## Crystals of space group F-43m: volume per atom and density

The volume per atom and density given here for 9 crystals of space group F-43m were calculated, with MACE-MPA-0 as the method and MACE as the code. Unlike the other columns, the mean atomic mass is simply worked out from the formula.

```json
[
  {"crystal": "Si7SnC8", "mean atomic mass (u)": 25.7, "volume per atom (Å³)": 11.165, "density (g/cm³)": 3.824},
  {"crystal": "MgZnO2", "mean atomic mass (u)": 30.4, "volume per atom (Å³)": 12.298, "density (g/cm³)": 4.107},
  {"crystal": "Mg4GaRe", "mean atomic mass (u)": 58.9, "volume per atom (Å³)": 18.291, "density (g/cm³)": 5.343},
  {"crystal": "TaFeSnPbO6", "mean atomic mass (u)": 65.9, "volume per atom (Å³)": 13.183, "density (g/cm³)": 8.297},
  {"crystal": "Co2CuP2I2", "mean atomic mass (u)": 71.0, "volume per atom (Å³)": 21.055, "density (g/cm³)": 5.602},
  {"crystal": "Li2InPt", "mean atomic mass (u)": 80.9, "volume per atom (Å³)": 16.485, "density (g/cm³)": 8.154},
  {"crystal": "V4InAuSe8", "mean atomic mass (u)": 82.0, "volume per atom (Å³)": 22.646, "density (g/cm³)": 6.009},
  {"crystal": "In2AuSb", "mean atomic mass (u)": 137.1, "volume per atom (Å³)": 25.118, "density (g/cm³)": 9.063},
  {"crystal": "GdMgHgPt", "mean atomic mass (u)": 144.3, "volume per atom (Å³)": 21.431, "density (g/cm³)": 11.181}
]
```

The mean atomic mass and the volume per atom broadly follow each other in this table: where one is higher, the other is mostly larger. Against the tendency, the volume per atom of TaFeSnPbO6 is smaller than that of Mg4GaRe (13.183 Å³ against 18.291 Å³), even though TaFeSnPbO6 has the higher mean atomic mass (65.9 u against 58.9 u). Although the mean atomic mass of Li2InPt (80.9 u) is close to that of V4InAuSe8 (82.0 u), their volume per atom differs clearly, 16.485 Å³ for Li2InPt and 22.646 Å³ for V4InAuSe8. The volume per atom ranges from 11.165 Å³ for Si7SnC8 to 25.118 Å³ for In2AuSb.